Mean nearest-neighbour distance, density and density of states near the Fermi level of crystals that contain silver

The data set covers 18 crystals that contain silver. For each of them the table gives the mean nearest-neighbour distance, density and density of states near the Fermi level, calculated with r2SCAN+SOC in the unnamed plane-wave code.

```
crystal       structure  mean nearest-neighbour distance (Å)  density (g/cm³)  DOS within 0.2 eV of the Fermi level (states/eV per atom)
AgC6             P6/mmm                                1.701            3.068                                                      0.119
In2Ni3Ag         P6/mmm                                2.600            8.523                                                      0.761
AlAg              P2_13                                2.645            6.751                                                      0.234
InCu2Ag           F-43m                                2.717            9.408                                                      0.256
AgAuPdSn2          P3m1                                2.744           10.488                                                      0.305
AgPt               Pmmn                                2.758           15.538                                                      0.393
AgPt5            P4/mmm                                2.780           19.244                                                      1.243
AgPtW3Mo3          Pmmm                                2.791           15.172                                                      0.636
BaAg2Ge2         I4/mmm                                2.793            7.204                                                      0.353
MgAgSn     half-Heusler                                2.804            6.135                                                      0.346
CuAg3        Cu3Au type                                2.820           10.135                                                      0.258
AlAg5             P-62m                                2.839            9.314                                                      0.254
TiAg             P4/nmm                                2.844            7.554                                                      0.399
InAg               C2/m                                2.849            8.783                                                      0.295
AgPtBi2           P-3m1                                2.854           12.172                                                      0.399
ZrAg             P4/nmm                                2.907            8.267                                                      0.539
AgInTe2            R-3m                                3.001            7.278                                                      0.450
LaAgBiSb         P4/nmm                                3.077            8.632                                                      0.191
```

The density of states near the Fermi level and the mean nearest-neighbour distance appear unrelated in this set of crystals. I find the largest mean nearest-neighbour distance for LaAgBiSb (3.077 Å) and the smallest mean nearest-neighbour distance for AgC6 (1.701 Å). Not every crystal here is known to be makeable. The calculations do not settle this, and some of the structures exist only on paper.